## Crystals that contain indium: computed band gap, density and effective hole mass

Collected here are the band gap, density and effective hole mass of 16 crystals that contain indium, as obtained from r2SCAN calculations in the unnamed code.

```
crystal              band gap (eV)  density (g/cm³)  hole mass (mₑ)
RbInS2 (I4/mcm)               2.72              4.0             0.8
AlGa2In3P6 (Cm)               1.52              4.2             0.3
InBiC3N6 (R3c)                3.00              4.2             2.4
Al5Ga2InSb4As4 (P1)           0.32              4.5             0.2
GaIn4P5 (R3m)                 0.87              4.6             0.2
Ga3In4AsP6 (Cm)               1.21              4.7             0.2
Al2InN3 (P6_3mc)              1.72              4.8             0.8
ScAl2InO6 (P-3m1)             3.65              4.8             1.6
Al3Ga2InSb6 (P3m1)            0.30              4.9             0.1
ScInGe2O7 (C2)                3.65              4.9             1.6
In2HgS4 (P-42m)               1.48              5.1             0.5
Ba2GaIn3O8 (P3)               2.13              5.3             1.0
GaInAg2TeSe3 (P1)             0.62              5.7             0.2
Y3Sc2InN6 (C2/m)              1.08              5.8             0.5
AlGa2In3N6 (P3m1)             0.54              6.2             0.4
Lu2GaInO6 (P-6m2)             2.56              8.1             1.3
```

Among these crystals, the largest effective hole mass belongs to InBiC3N6 (2.4 mₑ) and the smallest effective hole mass to Al3Ga2InSb6 (0.1 mₑ). In most cases, a crystal with a larger band gap also has a larger effective hole mass. Against this trend, Ga3In4AsP6 has a larger band gap than AlGa2In3N6 (1.21 eV and 0.54 eV), but an effective hole mass that is smaller, 0.2 mₑ as opposed to 0.4 mₑ. Likewise, AlGa2In3P6 has a larger band gap than Y3Sc2InN6 (1.52 eV versus 1.08 eV), while its effective hole mass is smaller, with 0.3 mₑ for AlGa2In3P6 against 0.5 mₑ for Y3Sc2InN6.